Calculations with HSE06@PBE in GPAW supply the minimum direct gaps of 11 crystals of three elements, and these values make up the table below. Before these calculations, the structures were relaxed with a different method, rev-vdW-DF2. The mean atomic mass in the table is not a result of the calculations. It follows directly from the chemical formula.

| crystal | minimum direct gap (eV) | mean atomic mass (u) |
|---|---|---|
| Al3Ga5N8 (Pmm2) | 2.691 | 33.85 |
| AlGa2N3 (Cmcm) | 2.948 | 34.74 |
| InBN2 (Pmma) | 1.397 | 38.41 |
| MgSn2O3 (P4/nmm) | 2.546 | 51.62 |
| GeSnO2 (Pmm2) | 1.196 | 55.83 |
| Sb2TeO2 (R3m) | 1.161 | 80.62 |
| GaInSe2 (P3m1) | 0.966 | 85.62 |
| SnPbO2 (P4mm) | 2.497 | 89.48 |
| Pb4SeS3 (P4/mmm) | 0.650 | 125.49 |
| W4Te7S (Cm) | 1.181 | 138.38 |
| Pb4TeSe3 (P4mm) | 0.394 | 149.16 |

The mean atomic mass and the minimum direct gap tend to move in opposite directions: where the mean atomic mass is higher, the minimum direct gap is mostly smaller. One exception is SnPbO2. Its mean atomic mass of 89.48 u exceeds the 55.83 u of GeSnO2, while its minimum direct gap, at 2.497 eV, is larger than that of GeSnO2, at 1.196 eV. A further exception should be recorded. Of W4Te7S and GaInSe2, it is W4Te7S that has the higher mean atomic mass (138.38 u, compared with 85.62 u for GaInSe2). Nevertheless, its minimum direct gap is larger, with 1.181 eV for W4Te7S and 0.966 eV for GaInSe2. The 3 crystals that contain selenium have a mean minimum direct gap of 0.670 eV, the others one of 1.952 eV. The largest minimum direct gap in the table belongs to AlGa2N3 (2.948 eV), the smallest to Pb4TeSe3 (0.394 eV).